The following table summarizes the density and lattice parameter c of 7 crystals of space group R-3c, as calculated with CP2K 2026.2 at the optB88-vdW level.

```
crystal	density (g/cm³)	c (Å)
Lu2S3	6.29	18.07
TeSe3	5.85	14.18
InF3	4.90	14.92
TeS3	4.22	13.33
Al2O3	3.90	13.07
MgCO3	2.92	15.09
CaCO3	2.67	16.96
```

No clear relation between the density and the lattice parameter c is apparent in this table. The largest lattice parameter c in the table is found for Lu2S3 (18.07 Å), and the smallest for Al2O3 (13.07 Å).